**Ionisation energy, minimum direct gap and surface energy for a set of films with (010) faces**

What follows is a table of 8 films with (010) faces with their ionisation energy, minimum direct gap and surface energy, each value calculated with r2SCAN in VASP 6.6.1.

```
crystal	crystal structure	film	ionisation energy (eV)	minimum direct gap (eV)	surface energy (J/m²)
LuScAlN3(010)	Imm2	6.8 Å	3.7	1.10	1.14
YScInN3(010)	Imm2	4.7 Å	3.9	1.93	1.02
ScAl5N6(010)	C2/m	8.8 Å	4.8	1.15	3.67
GeSnTe2(010)	Cm	10.7 Å	4.9	0.80	0.30
Al3As2P(010)	Imm2	11.9 Å	5.7	1.94	0.87
YNbO4(010)	Imm2	13.2 Å	6.9	4.22	0.79
ZrHfO4(010)	Pc	10.1 Å	7.3	3.98	2.02
AlGaO3(010)	Cc	5.6 Å	7.3	3.74	1.22
```

The highest surface energy belongs to ScAl5N6(010) and the lowest surface energy belongs to GeSnTe2(010), with values of 3.67 J/m² and 0.30 J/m². Sorting the table by minimum direct gap does not bring the surface energy into any recognisable order.